## Density and volume per atom calculated for crystals that contain antimony

For 10 crystals that contain antimony, the density and volume per atom were obtained from PET-MAD-S 1.6 calculations in UPET 0.3.1 and are collected in the following table. The values of the mean atomic mass follow from the formula of each crystal and are not computed quantities.

```
crystal,mean atomic mass (u),density (g/cm³),volume per atom (Å³)
SbF3 (ReO3 type),44.69,3.48,21.327
Zn2Si2SbAsP2 (P1),55.70,4.31,21.477
Al5GaSb6 (Cm),77.93,4.39,29.452
AgSbF4 (Cmmm),50.94,4.85,17.457
Ga3In3SbAs5 (Cm),87.50,5.49,26.486
GaInSb2 (P-4m2),107.02,5.57,31.923
Cu4SbAs (P4mm),75.14,8.26,15.104
InPd2Sb (P-6m2),112.36,9.21,20.254
Nb2Ge2BiSb (P4mm),110.30,9.26,19.776
PtSb (zinc blende),158.42,9.77,26.918
```

The density ranges from 3.48 g/cm³ for SbF3 to 9.77 g/cm³ for PtSb. A higher mean atomic mass is generally accompanied by a higher density, although the trend is not strict.

A deviation is observed for Ga3In3SbAs5 compared with Cu4SbAs. Its mean atomic mass is higher (87.50 u against 75.14 u), but its density (5.49 g/cm³) is lower than that of Cu4SbAs (8.26 g/cm³). For Ga3In3SbAs5, a higher mean atomic mass is found than for Cu4SbAs, yet its density is lower. The reason is the volume per atom, which amounts to 26.486 Å³ for Ga3In3SbAs5 and 15.104 Å³ for Cu4SbAs. Because the density is the ratio of mean atomic mass to volume per atom, the larger volume of Ga3In3SbAs5 accounts for the difference.